Point defects in crystals that contain carbon: maximum shift of a host atom and density of states near the Fermi level

Here are 15 point defects in crystals that contain carbon with their maximum shift of a host atom and density of states near the Fermi level. The values were calculated with r2SCAN, using the unnamed plane-wave code.

| crystal | crystal structure | defect | max. shift of a host atom (Å) | DOS within 0.4 eV of the Fermi level (states/eV per atom) |
|---|---|---|---|---|
| Zr2CN | P4/mmm | N vacancy, cell of 31 atoms | 0.10 | 0.239 |
| NbSiC2 | P6_3mc | Si-on-Nb antisite, cell of 32 atoms | 0.20 | 0.349 |
| Ti7WC4 | R3m | C interstitial, cell of 25 atoms | 0.06 | 0.467 |
| Hf4CN2 | I4/mmm | Hf vacancy (5-fold site), cell of 34 atoms | 0.14 | 0.384 |
| Ge2Sn3C | P3m1 | Ge interstitial, cell of 25 atoms | 0.82 | 0.237 |
| Hf3Nb2C5 | R-3m | Hf-on-Nb antisite, cell of 30 atoms | 0.02 | 0.241 |
| Hf3CN2 | I4/mmm | N-on-C antisite, cell of 30 atoms | 0.02 | 0.229 |
| SiGe2C | P3m1 | Ge-on-Si antisite (next to 4 C), cell of 32 atoms | 0.11 | 0.116 |
| Si4GeSn2C5 | Cm | C interstitial, cell of 37 atoms | 0.64 | 0.101 |
| Ti6CN5 | C2/m | Ti vacancy (next to 6 N), cell of 23 atoms | 0.09 | 0.303 |
| ZrHf4C5 | C2/m | Hf vacancy (site 2 of 2), cell of 29 atoms | 0.14 | 0.279 |
| TiCrC2 | R-3m | Ti vacancy, cell of 27 atoms | 0.23 | 0.469 |
| Si3GeSnC3 | P3m1 | Si vacancy (site 1 of 3), cell of 31 atoms | 0.28 | 0.161 |
| ZrTa4C5 | C2/m | C vacancy (next to 5 Ta and 1 Zr), cell of 29 atoms | 0.12 | 0.296 |
| TiNbCN | C2/m | Ti vacancy, cell of 31 atoms | 0.16 | 0.298 |

The density of states near the Fermi level is almost identical for the Ge interstitial in Ge2Sn3C and the Hf-on-Nb antisite in Hf3Nb2C5, at 0.237 states/eV per atom and 0.241 states/eV per atom. Their maximum shift of a host atom is not: 0.82 Å for the Ge interstitial in Ge2Sn3C and 0.02 Å for the Hf-on-Nb antisite in Hf3Nb2C5. If you sort the crystals by density of states near the Fermi level, the maximum shift of a host atom jumps around without any clear trend. Averaged over the 3 crystals that contain tin, the maximum shift of a host atom is 0.58 Å. For the remaining crystals the mean is 0.12 Å.